Table of mean nearest-neighbour distance and density for crystals of three elements

PBE+D3(BJ) calculations in the unnamed plane-wave code gave the mean nearest-neighbour distance and density listed here for 10 crystals of three elements. Mean atomic masses were taken from the formulas and were not a result of the calculations.

```
crystal          mean atomic mass (u)  mean nearest-neighbour distance (Å)  density (g/cm³)
PtTeS (P3m1)                   118.25                                2.544              9.7
Pt2SeS3 (P3m1)                  94.22                                2.423              8.8
TaSnTe4 (P2/m)                 135.01                                2.819              7.7
In2BiSb (P4mm)                 140.09                                3.075              8.2
Ti2Br3Cl3 (R3)                  55.22                                2.475              3.7
KNbO3 (P4mm)                    36.00                                2.098              4.6
Hf2TeS3 (P3m1)                  96.79                                2.609              7.0
NbSbTe4 (P-6m2)                120.84                                2.914              7.2
Ti2Se3S (P3m1)                  60.78                                2.495              5.1
WMoS4 (C2/m)                    68.01                                2.402              6.5
```

On the whole, a higher mean atomic mass went with a higher density in this table. NbSbTe4 and Pt2SeS3 did not fit the tendency. NbSbTe4 had the higher mean atomic mass, 120.84 u against 94.22 u, and still the lower density, 7.2 g/cm³ against 8.8 g/cm³. Volume per atom explains why NbSbTe4 was less dense than Pt2SeS3 even with heavier atoms. Each atom of NbSbTe4 occupied 27.728 Å³, each atom of Pt2SeS3 only 17.870 Å³, and density is the mean atomic mass divided by the volume per atom. In density, the table spanned 3.7 g/cm³ (Ti2Br3Cl3) to 9.7 g/cm³ (PtTeS).